Below are the lattice parameter b, lattice parameter c and band gap of 9 crystals of space group I2_12_12_1. None of these numbers are measured. They come from LDA calculations done in GPAW 26.7.0.

| crystal | b (Å) | c (Å) | band gap (eV) |
|---|---|---|---|
| GaAuTeSe | 6.011 | 11.6618 | 0.00 |
| AlGaBiAs | 5.962 | 11.8076 | 0.00 |
| AlGaSbAs | 5.862 | 11.6684 | 0.70 |
| GaAgSeS | 5.796 | 10.7921 | 0.54 |
| GaCuTeSe | 5.733 | 11.3921 | 0.15 |
| LiGaSeS | 5.705 | 10.4648 | 2.53 |
| InCuSeS | 5.565 | 11.2103 | 0.00 |
| AlGaAsP | 5.537 | 11.0497 | 1.34 |
| ZnSiAsP | 5.432 | 10.6238 | 0.96 |

Crystals with a larger lattice parameter c tend to have a smaller band gap, though this is a tendency rather than a strict rule. AlGaSbAs and InCuSeS are a case where the trend breaks. Although AlGaSbAs has the larger lattice parameter c, at 11.6684 Å versus 11.2103 Å, its band gap is larger, at 0.70 eV versus 0.00 eV.

Band gaps calculated with LDA are usually smaller than measured ones.